### Computed mean nearest-neighbour distance and formation energy of crystals of space group Cmmm that contain oxygen

The table lists 8 crystals of space group Cmmm that contain oxygen with their mean nearest-neighbour distance and formation energy. We calculated these values with PBEsol, using VASP 6.6.1. We list the mean atomic mass for reference. It derives from the formula, not from the calculations.

```
crystal	mean nearest-neighbour distance (Å)	formation energy (eV/atom)	mean atomic mass (u)
Sr3Ti2SnO9	2.10	-2.954	41.42
Ti3WO8	1.95	-2.837	37.95
VWO4	1.94	-2.249	49.80
VBO4	1.73	-1.856	20.96
CaPt3O6	2.03	-1.180	72.13
Bi4TeSeO4	2.53	-1.008	110.65
RhWS2O2	2.12	-0.890	63.81
W2MoS6O3	2.11	-0.747	58.67
```

The mean nearest-neighbour distance reaches its maximum of 2.53 Å for Bi4TeSeO4. Its minimum, 1.73 Å, belongs to VBO4. Crystals with a larger mean nearest-neighbour distance tend to have a higher mean atomic mass. The trend is not strict. Compare W2MoS6O3 with CaPt3O6. The mean nearest-neighbour distance is larger for W2MoS6O3 (2.11 Å against 2.03 Å). The mean atomic mass is lower for W2MoS6O3 (58.67 u against 72.13 u).